Using VASP with PBE+rVV10L, I calculated the work function and net spin moment per atom of 9 films that contain iron, and these are the values. All structures come from an earlier relaxation with PBE.

| crystal | crystal structure | film | work function (eV) | net moment per atom (μB) |
|---|---|---|---|---|
| Fe2Co3Pt(100) | – | 8 Å, Pt at the surface | 4.984 | 1.9 |
| AlFe(110) | CsCl type | 10.2 Å | 4.631 | 0.6 |
| Fe2RuOs(110) | – | 8 Å, Os at the surface | 4.946 | 1.2 |
| Fe2RhRu(110) | – | 8 Å, Rh at the surface | 4.915 | 1.8 |
| FeRu(110) | – | 8 Å, Ru at the surface | 4.910 | 1.5 |
| Fe2NiRu(110) | – | 8 Å, Ni at the surface | 4.692 | 1.9 |
| Mn3Al5Fe2Ge5(100) | – | 10 Å, Fe at the surface | 4.572 | 0.7 |
| CrFeBP(100) | Pmn2_1 | 6.8 Å | 4.765 | 0.5 |
| FeCo(100) | – | 8 Å, Fe at the surface | 4.160 | 2.2 |

The largest net spin moment per atom I found is that of FeCo(100) (2.2 μB). The smallest net spin moment per atom is that of CrFeBP(100) (0.5 μB). The net spin moment per atom and the work function do not appear to be related in any clear way here.